# Sheets that contain germanium: minimum direct gap and mean nearest-neighbour distance

The minimum direct gap and mean nearest-neighbour distance of 15 sheets that contain germanium were calculated with rev-vdW-DF2 in Quantum ESPRESSO 7.5 and are gathered in the table that follows.

\begin{tabular}{lrrr}
\hline
crystal & form & minimum direct gap (eV) & mean nearest-neighbour distance (Å) \\
\hline
GeBi2Te4 & parallel, Te over Te & 0.99 & 3.04 \\
GeSb2Te4 & single layer & 0.57 & 2.97 \\
Ge2BiSb3Te8 & single layer & 0.58 & 2.96 \\
Ge2Sb4Te7Se & single layer & 0.65 & 2.93 \\
Sc2GeTe2Se2 & single layer & 0.65 & 2.72 \\
Sc2Ge2Se5 & single layer & 1.01 & 2.72 \\
GeBiSbS4 & single layer & 1.07 & 2.71 \\
Ge2BiSbS5 & single layer & 0.84 & 2.71 \\
Ge2TeSe & 2 layers & 0.82 & 2.68 \\
GeSn2Se6 & single layer & 0.79 & 2.62 \\
AlGe2SbS5 & single layer & 0.86 & 2.60 \\
GeSe & turned 180°, Ge over a hollow & 1.62 & 2.55 \\
Ge4SeS3 & single layer & 1.25 & 2.45 \\
GeC & turned 180°, C over C & 1.76 & 1.86 \\
MgSi2GeO6 & 2 layers & 2.12 & 1.83 \\
\hline
\end{tabular}

Crystals with a larger mean nearest-neighbour distance tend to have a smaller minimum direct gap, though the trend is not strict. Among the crystals that break the pattern are GeBi2Te4 and Sc2GeTe2Se2, where a larger mean nearest-neighbour distance for GeBi2Te4 (3.04 Å against 2.72 Å) goes with a larger minimum direct gap (0.99 eV against 0.65 eV). Sc2Ge2Se5 and GeSn2Se6 likewise run against the tendency, since Sc2Ge2Se5 combines the larger mean nearest-neighbour distance of the two, 2.72 Å versus 2.62 Å, with a minimum direct gap of 1.01 eV that is larger than the 0.79 eV found for GeSn2Se6. Of the crystals in the table, GeBi2Te4 has the largest mean nearest-neighbour distance, at 3.04 Å, and MgSi2GeO6 has the smallest, at 1.83 Å.